For this exercise, 12 films with (100) faces were calculated with PBEsol in VASP, and the table gives their density of states near the Fermi level and work function. A relaxation with PBE preceded these calculations and provided the crystal structures.

| crystal | crystal structure | film | DOS within 0.2 eV of the Fermi level (states/eV per atom) | work function (eV) |
|---|---|---|---|---|
| WO2(100) | rutile | 10.0 Å | 0.331 | 6.03 |
| Al6Co(100) | C2/m | 12.9 Å | 0.391 | 4.18 |
| HfPtSi2(100) | Pmn2_1 | 4.1 Å | 0.436 | 4.59 |
| ZrHfCN(100) | Pmn2_1 | 9.7 Å | 0.460 | 3.59 |
| NiPtGe(100) | I-4m2 | 9.7 Å | 0.551 | 4.96 |
| Mn2Al5(100) | P4/mbm | 8.8 Å | 0.571 | 4.16 |
| Ta2Ga3(100) | – | 10 Å, Ga at the surface | 0.581 | 4.28 |
| WSi2(100) | I4/mmm | 8.1 Å | 0.613 | 5.07 |
| Li2Mg(100) | Cmcm | 7.3 Å | 0.666 | 3.35 |
| LiCoAs(100) | P4/nmm | 9.4 Å | 0.685 | 4.26 |
| NbNi3(100) | I4/mmm | 7.3 Å | 1.055 | 4.61 |
| CeAsS(100) | P4/nmm | 3.9 Å | 1.939 | 4.32 |

In this table, the work function and the density of states near the Fermi level show no clear relation.